Poisson's ratio and Young's modulus of crystals of space group R-3m that contain boron

For 18 crystals of space group R-3m that contain boron, the Poisson's ratio and Young's modulus were calculated with PBEsol in VASP and collected in the table below. The mean atomic mass in the table was not a result of the calculations but followed from the formula.

```
crystal,Poisson's ratio,mean atomic mass (u),Young's modulus (GPa)
MgHf2B6,0.14,49.6,485
ZrTi2B6,0.13,28.0,571
ZrNb2B6,0.19,38.0,534
YPt3B,0.39,137.0,123
TiMo2B6,0.23,33.8,476
ScTi2B6,0.11,22.8,560
Lu2ZrB6,0.13,56.2,467
TaW2B6,0.30,68.2,392
Sc2ZrB6,0.12,27.3,494
B6Bi,0.18,39.1,290
Ta2AlB6,0.24,50.4,429
Zr2TiB6,0.13,32.8,554
ZrV2B6,0.18,28.7,528
ZrTa2B6,0.19,57.6,543
Lu2YB6,0.14,56.0,397
TiAl2B6,0.22,18.5,359
Sr2BN2Cl,0.35,41.6,47
NbMo2B6,0.27,38.9,428
```

A higher Young's modulus tended to go with a lower Poisson's ratio in this table. Not every pair followed it. ZrTa2B6 had a higher Young's modulus than Lu2ZrB6 (543 GPa against 467 GPa), but a Poisson's ratio of 0.19, which was higher than the 0.13 of Lu2ZrB6. The Poisson's ratio ranged from 0.11 for ScTi2B6 to 0.39 for YPt3B.